Each row gives one of 10 point defects in crystals that contain phosphorus, with the distance to the site's neighbours and substitution energy calculated with PET-OMat-S in UPET.

| crystal | crystal structure | defect | mean distance to neighbours (Å) | substitution energy (eV) |
|---|---|---|---|---|
| Au2P3 | C2/m | C-doped, cell of 30 atoms | 1.8178 | 1.6 |
| BPS4 | I-4 | Ge-doped, cell of 30 atoms | 2.2560 | 0.7 |
| Li5TiP3 | C2/c | V-doped, cell of 36 atoms | 2.3182 | 1.1 |
| AlIn4P5 | R3m | Cd-doped, cell of 30 atoms | 2.5591 | 0.8 |
| K4ZnAsP | R3m | Rb-doped, cell of 28 atoms | 3.7737 | 0.1 |
| In4PN3 | P-43m | S-doped, cell of 32 atoms | 2.5254 | −1.2 |
| AlIn3PN3 | P3m1 | Pb-doped, cell of 32 atoms | 2.3167 | 2.0 |
| GaInAsP | I2_12_12_1 | Si-doped, cell of 32 atoms | 2.4826 | 1.2 |
| TaPO5 | C2/c | Sn-doped, cell of 28 atoms | 1.9413 | 5.4 |
| InP | I-4m2 | Sn-doped, −0.5% biaxial strain in the (001) plane, cell of 32 atoms | 2.5598 | 0.5 |

- The highest substitution energy is found for Sn-doped TaPO5 and the lowest for S-doped In4PN3, with 5.4 eV and −1.2 eV.
- In most cases, a crystal with a higher substitution energy has a smaller distance to the site's neighbours.
- Si-doped GaInAsP has a higher substitution energy than Ge-doped BPS4 (1.2 eV against 0.7 eV). Its distance to the site's neighbours, at 2.4826 Å, is nevertheless larger than the 2.2560 Å of Ge-doped BPS4.